### The band gaps of crystals of space group Cmmm

The following table gives calculated values for 8 crystals of space group Cmmm: the band gaps, obtained with r2SCAN in GPAW. The crystal structures were relaxed beforehand with PBEsol. Unlike the other columns, the mean atomic mass comes from the formula alone and was not calculated.

<table>
<tr><th>crystal</th><th>mean atomic mass (u)</th><th>band gap (eV)</th></tr>
<tr><td>Ta2VW3</td><td>160.73</td><td>0.000</td></tr>
<tr><td>InAg</td><td>111.34</td><td>0.000</td></tr>
<tr><td>TaMnGa2</td><td>93.83</td><td>0.000</td></tr>
<tr><td>Al4Co2PtRu</td><td>65.24</td><td>0.000</td></tr>
<tr><td>ZrSnO4</td><td>45.66</td><td>2.861</td></tr>
<tr><td>TiTeO4</td><td>39.91</td><td>0.940</td></tr>
<tr><td>ZrGeO4</td><td>37.98</td><td>1.952</td></tr>
<tr><td>ZrSiO4</td><td>30.55</td><td>2.031</td></tr>
</table>

Along the series ZrSiO4 2.031 eV, ZrGeO4 1.952 eV, ZrSnO4 2.861 eV, where one element moves down its group, the band gap does not change in one direction throughout. The band gap mostly runs against the mean atomic mass: crystals with a higher mean atomic mass generally show a smaller band gap. Not every pair follows the tendency. ZrSnO4 has the higher mean atomic mass (45.66 u, compared with 37.98 u for ZrGeO4), yet its band gap is larger (2.861 eV, compared with 1.952 eV).